The table lists the shear modulus, Poisson's ratio, density and mean nearest-neighbour distance of 10 crystals that contain germanium, calculated with rigid-ion Morse in LAMMPS 22 Jul 2025.

| crystal | shear modulus (GPa) | Poisson's ratio | density (g/cm³) | mean nearest-neighbour distance (Å) |
|---|---|---|---|---|
| MgZnSi2GeO8 (Cm) | 84 | 0.250 | 4.3 | 1.707 |
| Ca2SiGeSn2O10 (C2) | 46 | 0.325 | 4.7 | 1.818 |
| Ti2SiGeO8 (Imm2) | 138 | 0.270 | 4.6 | 1.873 |
| Zn4Si2GeSnO12 (R3) | 58 | 0.325 | 5.9 | 1.818 |
| MgGeO3 (R-3) | 91 | 0.291 | 4.8 | 1.879 |
| TiSiGe2O8 (Cmmm) | 151 | 0.264 | 5.1 | 1.873 |
| ZrGeO4 (P2/c) | 60 | 0.367 | 5.2 | 1.875 |
| SiGeSn2O8 (P-4m2) | 22 | 0.394 | 2.7 | 1.706 |
| MgGe2O5 (P-1) | 63 | 0.226 | 4.9 | 1.800 |
| BaSrGe2O6 (Fm-3m) | 102 | 0.276 | 6.7 | 2.097 |

The Poisson's ratio is highest for SiGeSn2O8 (0.394) and lowest for MgGe2O5 (0.226). A higher shear modulus is, as a rule, accompanied by a lower Poisson's ratio.

Ti2SiGeO8 departs from this pattern relative to MgGe2O5. Its shear modulus is higher, 138 GPa against 63 GPa, while its Poisson's ratio is higher, 0.270 against 0.226. BaSrGe2O6 and MgZnSi2GeO8 also break the tendency: BaSrGe2O6 has the higher shear modulus (102 GPa against 84 GPa), yet its Poisson's ratio is higher (0.276 against 0.250). The 3 crystals that contain tin have a mean Poisson's ratio of 0.348, the others one of 0.278.